# On the formation energy, density and density of states near the Fermi level of crystals that contain sulfur

Below are the formation energy, density and density of states near the Fermi level of 14 crystals that contain sulfur. All values were calculated with LDA in SIESTA.

```
crystal	formation energy (eV/atom)	density (g/cm³)	DOS within 0.2 eV of the Fermi level (states/eV per atom)
Ba2MgWS6 (Fm-3m)	-1.593	5.11	0.278
BaNiS2 (P4/nmm)	-1.482	5.34	0.462
NbS2 (rutile)	-1.175	4.46	0.517
CuSO4 (F-43m)	-1.095	2.27	0.959
NbS (rock salt)	-0.894	6.75	0.859
Mo3Se2S4 (P3m1)	-0.768	6.05	0.372
WS2 (P4_2/mnm)	-0.641	7.72	0.537
Cd3TeS2 (I4/mmm)	-0.491	6.81	0.151
TlNi2S2 (I4/mmm)	-0.476	7.63	0.853
ReWSe3S (P3m1)	-0.401	9.45	0.578
ReWTe2S2 (P-6m2)	-0.339	9.65	0.372
ZnCu2PbSe2S2 (Fmm2)	-0.307	5.97	0.279
Re2Se3S (P3m1)	-0.176	9.75	0.685
MgZn3Bi2S (P4/mmm)	0.238	6.41	0.340
```

For density, the extremes were Re2Se3S at 9.75 g/cm³ and CuSO4 at 2.27 g/cm³. On the whole, the formation energy rose with the density, though not in every case. One exception was WS2: its density was higher than that of ZnCu2PbSe2S2 (7.72 g/cm³ against 5.97 g/cm³), yet its formation energy was lower (-0.641 eV/atom against -0.307 eV/atom). The tendency also failed for ReWSe3S and MgZn3Bi2S. Here ReWSe3S was the crystal with the higher density, 9.45 g/cm³ compared with 6.41 g/cm³, and still its formation energy was lower than that of MgZn3Bi2S: -0.401 eV/atom against 0.238 eV/atom. Averaged over the 3 crystals that contain rhenium, the density was 9.62 g/cm³, compared with 5.87 g/cm³ for the others.